### Debye temperature and density of crystals that contain hafnium

The table below lists the Debye temperature and density of 7 crystals that contain hafnium, calculated with MACE-MPA-0 in MACE 0.3.16.

| crystal | structure | elastic Debye temperature (K) | density (g/cm³) |
|---|---|---|---|
| HfW3Se8 | P1 | 247.60 | 9.26 |
| Hf8O13 | R-3 | 265.78 | 9.04 |
| ZrHf3Si4 | Pc | 436.94 | 8.94 |
| ZrHf3O8 | P2/m | 493.26 | 8.10 |
| Ba3ZrHf2O9 | P4/mmm | 474.73 | 7.38 |
| ZrHfSn2O8 | P2 | 451.27 | 7.04 |
| HfNb3O8 | Pmmm | 479.28 | 6.52 |

On the whole, the Debye temperature is lower where the density is higher. ZrHf3O8 and ZrHfSn2O8 go against this tendency. The density is higher for ZrHf3O8 (8.10 g/cm³) than for ZrHfSn2O8 (7.04 g/cm³), whereas the Debye temperature of ZrHf3O8, 493.26 K, is higher than that of ZrHfSn2O8, 451.27 K.